## In-plane Young's modulus, mean nearest-neighbour distance and band gap of sheets that contain oxygen from calculation

This table gives the in-plane Young's modulus, mean nearest-neighbour distance and band gap of 12 sheets that contain oxygen. Every value was computed with PBEsol using Quantum ESPRESSO.

```
crystal  in-plane Young's modulus (N/m)  mean nearest-neighbour distance (Å)  band gap (eV)
Cs2O                               13.8                                 2.81            0.9
Rb2O                               15.4                                 2.72            0.4
LaClO                              93.7                                 2.61            4.2
BiClO                              90.3                                 2.55            2.7
Na2O                               37.4                                 2.28            1.0
Ag2O                               30.0                                 2.28            0.0
WO2                               246.5                                 2.03            1.4
MgO                               118.9                                 1.99            3.0
LiIO4                              15.2                                 1.83            2.6
GaBCO                             241.2                                 1.75            1.3
LiBrO4                             18.9                                 1.71            3.3
LiClO4                             23.1                                 1.55            6.1
```

Here, band gap and in-plane Young's modulus show no consistent connection. Splitting the table, the 3 crystals that contain lithium average 19.1 N/m in in-plane Young's modulus, while the others average 98.6 N/m. Among all entries, WO2 shows the highest in-plane Young's modulus (246.5 N/m) and Cs2O the lowest (13.8 N/m).